We start from 10 films with (010) faces. For each of them the table gives the density of states near the Fermi level and surface energy, calculated at the LDA level with Quantum ESPRESSO.

\begin{tabular}{lrrrr}
\hline
crystal & crystal structure & film & DOS within 0.2 eV of the Fermi level (states/eV per atom) & surface energy (J/m²) \\
\hline
CaSn(010) & Cmcm & 22.6 Å & 0.46 & 0.50 \\
PdS2(010) & Pbca & 8.4 Å & 0.34 & 0.81 \\
AuSe(010) & C2/m & 5.6 Å & 0.48 & 1.04 \\
IrWO4(010) & Cmmm & 13.3 Å & 0.35 & 1.26 \\
ZnAg3(010) & C2/m & 4.3 Å & 0.29 & 1.35 \\
TaNb2CN2(010) & Immm & 4.4 Å & 0.48 & 1.66 \\
PdPtSi2(010) & Pmn2\_1 & 5.5 Å & 0.65 & 1.92 \\
ZrTiSi2(010) & P2\_1/m & 5.5 Å & 0.54 & 2.18 \\
TiSi(010) & Pnma & 5.4 Å & 0.62 & 2.31 \\
NbMo5(010) & Cmmm & 13.3 Å & 0.71 & 3.27 \\
\hline
\end{tabular}

Crystals with a higher density of states near the Fermi level mostly have a higher surface energy as well, although this is a tendency rather than a strict rule. CaSn(010) and ZnAg3(010) go against this. The density of states near the Fermi level is higher for CaSn(010) (0.46 states/eV per atom) than for ZnAg3(010) (0.29 states/eV per atom), whereas the surface energy of CaSn(010), 0.50 J/m², is lower than that of ZnAg3(010), 1.35 J/m². No crystal in the table exceeds NbMo5(010) in density of states near the Fermi level (0.71 states/eV per atom), and none falls below ZnAg3(010) (0.29 states/eV per atom). If we take only the 3 crystals that contain silicon, we find a mean density of states near the Fermi level of 0.60 states/eV per atom, compared with 0.44 states/eV per atom for all others.